Using SevenNet 0.13.0 with SevenNet-0, transverse speed of sound and density were computed for 13 crystals that contain gadolinium, and these values make up the table below.

<table>
<tr><th>crystal</th><th>transverse speed of sound (km/s)</th><th>density (g/cm³)</th></tr>
<tr><td>GdLuO3 (P3m1)</td><td>1.87</td><td>9.3</td></tr>
<tr><td>Ce2GdO3 (P-3m1)</td><td>2.58</td><td>8.9</td></tr>
<tr><td>Gd2AuSb4 (P-4m2)</td><td>1.23</td><td>8.7</td></tr>
<tr><td>GdCu (CsCl type)</td><td>1.58</td><td>8.5</td></tr>
<tr><td>Gd2TiN3 (Immm)</td><td>3.11</td><td>8.4</td></tr>
<tr><td>GdY2Fe9 (R3m)</td><td>2.14</td><td>7.6</td></tr>
<tr><td>LaGdO3 (P3m1)</td><td>1.97</td><td>7.3</td></tr>
<tr><td>GdSiO (R-3m)</td><td>2.14</td><td>6.3</td></tr>
<tr><td>GdGa3O6 (C2/m)</td><td>2.98</td><td>5.9</td></tr>
<tr><td>LaGdCu2O4 (C2/m)</td><td>2.11</td><td>5.8</td></tr>
<tr><td>GdCN2F (Cmcm)</td><td>2.57</td><td>5.7</td></tr>
<tr><td>GdY3Al4O12 (Pm)</td><td>4.13</td><td>5.7</td></tr>
<tr><td>LaGdY10 (Cm)</td><td>1.01</td><td>5.0</td></tr>
</table>

Within this table, transverse speed of sound and density show no clear relation. Both Ce2GdO3 and GdCN2F have close values of transverse speed of sound (2.58 km/s and 2.57 km/s), yet Ce2GdO3 has a density of 8.9 g/cm³ and GdCN2F one of 5.7 g/cm³. Splitting the table helps. For the 3 crystals that contain lanthanum, the mean transverse speed of sound is 1.70 km/s, and for the remaining ones it is 2.43 km/s. At the top of the range stands GdY3Al4O12, with a transverse speed of sound of 4.13 km/s. At the bottom stands LaGdY10, with 1.01 km/s.